# Computed volume per atom and Poisson's ratio for crystals of three elements

All volume per atom and Poisson's ratio values for the 18 crystals of three elements below were calculated in UPET 0.3.1 at the PET-OMat-S level.

```
crystal    structure  volume per atom (Å³)  Poisson's ratio
NbV2Zn          Ama2                14.965           0.3861
Rb2Pt3Se4       Fmmm                29.330           0.3720
TaCo2Ag      Heusler                13.735           0.3712
TaNbBi2           Cm                23.348           0.3689
TaSiC2         P-4m2                12.395           0.3628
AlMoC2         P-6m2                11.645           0.3393
CoPtSi2       Pmn2_1                13.606           0.3058
TiWN          Pmn2_1                12.184           0.2898
Ta2VO6       P-42_1m                12.100           0.2882
FeCoPd2         Pmmm                13.557           0.2865
Ta5CrC6         C2/m                10.943           0.2767
TaNbN2          Pbcm                10.840           0.2760
GaInSb2        P-4m2                33.224           0.2686
Ga8SbP7           Cm                21.877           0.2391
CoRhRu          Imm2                12.832           0.2253
Na3BSe3         C2/c                24.376           0.2210
Mg8SiGe3       Pm-3m                21.816           0.2095
CaLiBi        P4/nmm                26.878           0.2030
```

The volume per atom and the Poisson's ratio show no clear relation to each other in this table. Although the volume per atom of TaCo2Ag (13.735 Å³) is almost equal to that of FeCoPd2 (13.557 Å³), their Poisson's ratios differ markedly, at 0.3712 and 0.2865.